The table below lists the mean nearest-neighbour distance and band gap of 6 crystals that contain lead, calculated with PBE in the unnamed code. The mean atomic mass is not a result of the calculations. It follows directly from the chemical formula.

```
crystal      structure  mean nearest-neighbour distance (Å)  band gap (eV)  mean atomic mass (u)
CaZrAg2Pb2       P-62m                                 2.96           0.00                   127
Si3Sn2Pb3         P3m1                                 2.69           0.00                   118
ZnPbSbP     I2_12_12_1                                 2.55           0.00                   106
NbPb2BiO6       P4/mmm                                 2.25           0.00                    81
ZrGePb2O6         Amm2                                 1.99           2.55                    67
Si5PbN8             Pm                                 1.77           1.53                    33
```

Sorting the crystals by mean atomic mass gives exactly the same order as sorting them by mean nearest-neighbour distance.